Crystals of three elements, with computed maximum atomic spin moment, Fermi velocity and degree of spin polarisation near the Fermi level

The table below lists the maximum atomic spin moment, Fermi velocity and degree of spin polarisation near the Fermi level of 7 crystals of three elements, as calculated with r2SCAN+rVV10 in the unnamed code.

```
crystal            max. spin moment of an atom (μB)  mean Fermi velocity (×10⁵ m/s)  degree of spin polarisation (%)
ZnCuO2 (P-4m2)                                0.620                           2.321                            92.01
TiAl2Co (I4/mmm)                              0.719                           2.689                            54.61
TiAl2Ir (I4/mmm)                              0.981                           3.260                            78.24
TmInAg2 (Heusler)                             1.562                           1.481                            83.68
Fe2CoNi (Imm2)                                2.848                           3.154                            63.47
MnRh2Sn (Heusler)                             3.996                           6.225                            58.91
MnAg2Sn (Heusler)                             4.238                           9.010                            23.80
```

Of the crystals listed, MnAg2Sn has the highest Fermi velocity (9.010 ×10⁵ m/s), while TmInAg2 has the lowest Fermi velocity (1.481 ×10⁵ m/s). The Fermi velocity and the degree of spin polarisation near the Fermi level are seen to move in opposite directions in most cases, so that crystals with a higher Fermi velocity tend to show a lower degree of spin polarisation near the Fermi level. An exception to this is found in TiAl2Ir and TiAl2Co. The Fermi velocity of TiAl2Ir is higher (3.260 ×10⁵ m/s against 2.689 ×10⁵ m/s), yet its degree of spin polarisation near the Fermi level is higher, at 78.24 % compared with 54.61 %.